The effective electron mass and band gap of crystals that contain gallium

My calculations with MS2 in GPAW gave the effective electron mass and band gap of the 11 crystals that contain gallium shown in the table. The crystal structures used here had already been relaxed with PBEsol. The mean atomic mass in the table is not a result of my calculations. It follows directly from the formula of each crystal.

```
crystal	structure	electron mass (mₑ)	mean atomic mass (u)	band gap (eV)
Ga2HgSe4	I-4	0.135	93.70	1.4
Ga5InSbAs2P3	Pm	0.086	69.00	0.7
Al2GaInSbAsP2	Pm	0.180	62.14	0.7
Ga3AsP2	Cm	0.180	57.67	1.5
GaIn3O6	R3	0.169	51.02	1.6
GaCuS2	P6_3/mmc	0.292	49.35	0.8
MnGa2O4	spinel	0.252	36.91	1.0
GaAlN2	P3m1	0.226	31.18	3.1
GaAlN2	P-4m2	0.243	31.18	3.1
ScAlGaN3	P3m1	0.477	30.61	1.7
Al2GaN3	I-4m2	0.246	27.62	3.5
```

When I compared the mean atomic mass with the band gap, a higher mean atomic mass was most of the time linked to a smaller band gap. For Ga2HgSe4 and Al2GaInSbAsP2, the relation is reversed. The mean atomic mass of Ga2HgSe4 is higher (93.70 u against 62.14 u), but its band gap is larger (1.4 eV against 0.7 eV). Averaged over the 4 crystals that contain nitrogen, the band gap is 2.9 eV. For the remaining crystals the average is 1.1 eV. The mean atomic mass is almost equal for GaAlN2 (P-4m2) (31.18 u) and ScAlGaN3 (30.61 u). Their band gap, however, differs clearly: 3.1 eV for GaAlN2 (P-4m2) and 1.7 eV for ScAlGaN3.